### Gap between filled and empty levels and defect formation energy of point defects in crystals that contain tantalum: calculated values

Listed below are 15 point defects in crystals that contain tantalum together with their gap between filled and empty levels and defect formation energy. These quantities were computed with PBE, and the calculations were run in Quantum ESPRESSO 7.5.

```
crystal     crystal structure                                             defect  gap between filled and empty levels (eV)  defect formation energy (eV)
YScTa2O8                   P2                   O interstitial, cell of 25 atoms                                       3.7                          1.39
LuTaSi2O8                 I-4          O vacancy (site 1 of 2), cell of 23 atoms                                       1.8                          5.31
TaCu3Se4                P-43m                       Se vacancy, cell of 31 atoms                                       1.3                          3.64
MgHfTa2O8                  C2          O vacancy (site 2 of 4), cell of 23 atoms                                       1.0                          5.68
Y2TaNbO8                   P2          O vacancy (site 2 of 4), cell of 23 atoms                                       0.7                          6.23
Ta2O5                    C2/m                       Ta vacancy, cell of 27 atoms                                       0.3                          8.25
Li2TaNbO6                Amm2                Nb-on-Li antisite, cell of 30 atoms                                       0.3                          3.45
TaNb5N6                  Pmm2  Ta-on-Nb antisite (site 1 of 3), cell of 24 atoms                                       0.0                          0.00
YTaO4                    P2/c                 Ta-on-Y antisite, cell of 24 atoms                                       0.0                          5.77
TiTaGaO6               P4_2nm                Ga-on-Ti antisite, cell of 36 atoms                                       0.0                          5.52
K2TaNbO6                Fm-3m                   K interstitial, cell of 31 atoms                                       0.0                          5.17
LiTaNbAgO6                 C2                  Li interstitial, cell of 31 atoms                                       0.0                         −0.64
NaLiTaNbO6                 C2                  Na interstitial, cell of 31 atoms                                       0.0                          0.53
Ba2Ta2O7                 Imma                  Cu interstitial, cell of 45 atoms                                       0.0                          3.64
LiTaO3                    R-3                       Li vacancy, cell of 39 atoms                                       0.0                          5.38
```

Of all the entries, the Ta vacancy in Ta2O5 shows the highest defect formation energy (8.25 eV), while the Li interstitial in LiTaNbAgO6 shows the lowest defect formation energy (−0.64 eV). The values given here reveal no systematic dependence of the defect formation energy on the gap between filled and empty levels. Energies are given for neutral defects, with the pure elements serving as the reference for atoms added or removed.